Exercise on point defects in crystals that contain vanadium: maximum gap near the Fermi level, distance to the site's neighbours, substitution energy and maximum atomic spin moment

Using the unnamed code at the r2SCAN level, we computed the maximum gap near the Fermi level, distance to the site's neighbours, substitution energy and maximum atomic spin moment of 7 point defects in crystals that contain vanadium. The table collects these results.

```json
[
  {"crystal": "Na3VO4", "crystal structure": "I-42m", "defect": "Sn-doped, cell of 32 atoms", "max. gap near the Fermi level (eV)": 3.843, "mean distance to neighbours (Å)": 1.95, "substitution energy (eV)": 7.36, "max. spin moment of an atom (μB)": 0.201},
  {"crystal": "Sr3V2O8", "crystal structure": "R-3m", "defect": "Sc-doped, cell of 52 atoms", "max. gap near the Fermi level (eV)": 3.748, "mean distance to neighbours (Å)": 2.21, "substitution energy (eV)": 1.75, "max. spin moment of an atom (μB)": 0.121},
  {"crystal": "LaVO4", "crystal structure": "P2_1/c", "defect": "Hf-doped, cell of 24 atoms", "max. gap near the Fermi level (eV)": 2.642, "mean distance to neighbours (Å)": 1.98, "substitution energy (eV)": 1.18, "max. spin moment of an atom (μB)": 0.664},
  {"crystal": "V2O5", "crystal structure": "C2/c", "defect": "Mo-doped, cell of 42 atoms", "max. gap near the Fermi level (eV)": 1.481, "mean distance to neighbours (Å)": 1.78, "substitution energy (eV)": 0.98, "max. spin moment of an atom (μB)": 0.365},
  {"crystal": "MgVO3", "crystal structure": "Cmcm", "defect": "Bi-doped, cell of 40 atoms", "max. gap near the Fermi level (eV)": 0.980, "mean distance to neighbours (Å)": 2.09, "substitution energy (eV)": 5.21, "max. spin moment of an atom (μB)": 0.809},
  {"crystal": "CaV2O5", "crystal structure": "Pmmn", "defect": "In-doped, cell of 32 atoms", "max. gap near the Fermi level (eV)": 0.773, "mean distance to neighbours (Å)": 1.96, "substitution energy (eV)": 3.54, "max. spin moment of an atom (μB)": 0.777},
  {"crystal": "Ta2VO6", "crystal structure": "P4_2/mnm", "defect": "S-doped, cell of 36 atoms", "max. gap near the Fermi level (eV)": 0.353, "mean distance to neighbours (Å)": 2.31, "substitution energy (eV)": 4.69, "max. spin moment of an atom (μB)": 2.263}
]
```

Compare the maximum atomic spin moment with the maximum gap near the Fermi level: where the first is larger, the second is usually smaller. Sn-doped Na3VO4 and Sc-doped Sr3V2O8 go against this. The maximum atomic spin moment is larger for Sn-doped Na3VO4 (0.201 μB) than for Sc-doped Sr3V2O8 (0.121 μB), whereas the maximum gap near the Fermi level of Sn-doped Na3VO4, 3.843 eV, is larger than that of Sc-doped Sr3V2O8, 3.748 eV. Of the crystals in the table, S-doped Ta2VO6 has the largest maximum atomic spin moment, 2.263 μB, and Sc-doped Sr3V2O8 has the smallest, 0.121 μB.

The defect energies are for neutral defects, with atoms exchanged with the pure elements.